# Data for crystals that contain magnesium: calculated minimum direct gaps

We calculated the minimum direct gaps of 11 crystals that contain magnesium with PBEsol. The calculations were run in VASP, and the results are collected in the table below. Before these calculations, the structures had been relaxed with another method, r2SCAN. The mean atomic mass is not a result of the calculations. It follows directly from the chemical formula.

```
crystal       structure  mean atomic mass (u)  minimum direct gap (eV)
Mg3Pb3Se4S2        P4mm                  89.5                     0.98
MgS2               R-3m                  29.5                     0.98
Mg2Cd2Te2SeS       Pmm2                  80.0                     1.04
Mg3Zn2Cd3Te8         Pm                  97.6                     1.05
Mg3Zn2Cd3Se8         Pm                  73.3                     1.14
MgCdSe2             R3m                  73.7                     1.21
Mg3Zn2Cd3S8          Pm                  49.8                     1.79
Sr2MgWO6           I4/m                  47.9                     2.90
MgHfAl2O6        P4/mmm                  35.3                     2.96
MgO            wurtzite                  20.2                     3.42
MgO           rock salt                  20.2                     4.69
```

A simple case is the series Mg3Zn2Cd3S8 1.79 eV, Mg3Zn2Cd3Se8 1.14 eV, Mg3Zn2Cd3Te8 1.05 eV: one element steps down its group, and with every step the minimum direct gap falls. The mean atomic mass and the minimum direct gap tend to run in opposite directions here. Where the mean atomic mass is higher, the minimum direct gap is mostly smaller. MgCdSe2 and MgS2 show an exception. The mean atomic mass is higher for MgCdSe2 (73.7 u, against 29.5 u for MgS2), yet the minimum direct gap of MgCdSe2 is larger: 1.21 eV against 0.98 eV. The 4 crystals that contain oxygen have a mean minimum direct gap of 3.49 eV. For the others the mean is 1.17 eV.

These results do not tell us whether every crystal here can be made. A few of them exist only on paper.